## Computed shear modulus, elastic constant C44 and minimum optical phonon frequency in crystals of space group Pm-3m

Here are the shear modulus, elastic constant C44 and minimum optical phonon frequency I got for 13 crystals of space group Pm-3m. All values were calculated in UPET with PET-OMat-S.

| crystal | shear modulus (GPa) | C44 (GPa) | min. optical phonon at Γ (cm⁻¹) |
|---|---|---|---|
| La3AlB | 16.5 | 17 | -47 |
| Mn4P | 17.4 | 1 | -129 |
| Ca3GeAs | 20.0 | 13 | -40 |
| Ti3NiSi8 | 29.1 | 36 | -110 |
| CdSn3O4 | 31.2 | 28 | -290 |
| Ni3NCl3 | 40.2 | 34 | -195 |
| NiRu3Si8 | 50.7 | 66 | 86 |
| Ni3HgC | 55.3 | 43 | 110 |
| Cr3GaN | 81.9 | 64 | 92 |
| HgRu3C | 111.4 | 93 | 69 |
| Ti3GaN4 | 127.4 | 115 | 142 |
| CoW15 | 128.6 | 133 | 111 |
| Zr3VC4 | 161.7 | 149 | -57 |

Zr3VC4 had the highest shear modulus in the table (161.7 GPa), and La3AlB had the lowest shear modulus (16.5 GPa). There was a general tendency for a higher elastic constant C44 to go with a higher shear modulus. This did not hold for La3AlB compared with Mn4P. With a higher elastic constant C44 of 17 GPa against 1 GPa, La3AlB still had a lower shear modulus, 16.5 GPa against 17.4 GPa. The table of phonon frequencies used negative values to mark imaginary frequencies. A structure with one of these was not stable as it stood.